## Calculated maximum atomic spin moment and density of states near the Fermi level for films with (001) faces

I calculated the maximum atomic spin moment and density of states near the Fermi level for 7 films with (001) faces with LDA, using FLEUR, and put the results in the table below. The structures themselves come from an earlier relaxation with PBE, not with the method used here.

| crystal | crystal structure | film | max. spin moment of an atom (μB) | DOS within 0.2 eV of the Fermi level (states/eV per atom) |
|---|---|---|---|---|
| Ni(001) | fcc | 10.5 Å | 0.729 | 1.81 |
| Cr3SbP2(001) | – | 9 Å, Sb at the surface | 1.467 | 0.95 |
| MnGaGe(001) | P4/nmm | 17.6 Å | 2.124 | 0.64 |
| Ti2Fe(001) | – | 12 Å, Fe at the surface | 2.226 | 1.88 |
| Fe(001) | fcc | 3.5 Å | 2.626 | 1.05 |
| Fe2CoNi(001) | Cmcm | 6.2 Å | 2.816 | 1.03 |
| Fe2Ag3(001) | – | 10 Å, Fe at the surface | 3.057 | 1.34 |

There's no clear trend linking the density of states near the Fermi level to the maximum atomic spin moment among these crystals. The highest density of states near the Fermi level here belongs to Ti2Fe(001), at 1.88 states/eV per atom. The lowest density of states near the Fermi level belongs to MnGaGe(001), at 0.64 states/eV per atom.